**Calculated mean nearest-neighbour distance and band gap of crystals that contain silicon**

The table lists mean nearest-neighbour distance and band gap for 10 crystals that contain silicon, calculated with PBE+D3(BJ) in the unnamed code.

| crystal | mean nearest-neighbour distance (Å) | band gap (eV) |
|---|---|---|
| HfSiO4 (F-43m) | 1.681 | 4.77 |
| SiS2 (P2_1/c) | 2.138 | 2.92 |
| ZrHfSi2O8 (C2/m) | 1.788 | 2.67 |
| SiC (wurtzite) | 1.880 | 2.27 |
| MgAu2SiS4 (Pmn2_1) | 2.231 | 1.69 |
| SiGeP2 (P3m1) | 2.294 | 0.96 |
| SiGeP2 (Cm) | 2.305 | 0.35 |
| ZrSi2Te8C (P3m1) | 2.408 | 0.00 |
| SiPbAs2 (R3m) | 2.455 | 0.00 |
| SiGeSe2S2 (P2_1/m) | 2.386 | 0.00 |

For the 3 crystals that contain germanium, the mean band gap comes to 0.44 eV. The remaining crystals give 2.05 eV. A larger band gap tends to go with a smaller mean nearest-neighbour distance. Compare SiS2 with ZrHfSi2O8. With 2.92 eV, SiS2 has the larger band gap (against 2.67 eV), yet its mean nearest-neighbour distance of 2.138 Å is larger than the 1.788 Å of ZrHfSi2O8.